The following table contains calculated lattice parameter a and density for 13 crystals of the CsCl type. The calculations were done with CHGNet 0.3.0 in the chgnet package. Unlike the other columns, the mean atomic mass was not calculated but obtained from the formula.

| crystal | a (Å) | density (g/cm³) | mean atomic mass (u) |
|---|---|---|---|
| MnAu | 3.223 | 12.50 | 126.0 |
| CsI | 4.676 | 4.22 | 129.9 |
| TiFe | 2.956 | 6.67 | 51.9 |
| RbAu | 4.207 | 6.30 | 141.2 |
| ZnAg | 3.184 | 8.91 | 86.6 |
| ZnCu | 2.959 | 8.27 | 64.5 |
| NbW | 3.251 | 13.37 | 138.4 |
| NiRu | 2.931 | 10.54 | 79.9 |
| ZnAu | 3.194 | 13.37 | 131.2 |
| HfCo | 3.161 | 12.49 | 118.7 |
| ZrCo | 3.194 | 7.65 | 75.1 |
| HfPb | 3.611 | 13.60 | 192.8 |
| TiAu | 3.260 | 11.73 | 122.4 |

The lattice parameter a ranges from 2.931 Å for NiRu to 4.676 Å for CsI. In general, the mean atomic mass is higher where the lattice parameter a is larger, though not in every case. This does not hold for TiAu and ZnAu. Although the lattice parameter a of TiAu is larger (3.260 Å compared with 3.194 Å), its mean atomic mass of 122.4 u is lower than the 131.2 u of ZnAu. Although their lattice parameters a are almost equal, at 3.251 Å for NbW and 3.194 Å for ZrCo, the mean atomic mass differs clearly: 138.4 u against 75.1 u. Replacing one element by the elements below it in the same group raises the lattice parameter a at every step, as the series ZnCu 2.959 Å, ZnAg 3.184 Å, ZnAu 3.194 Å shows.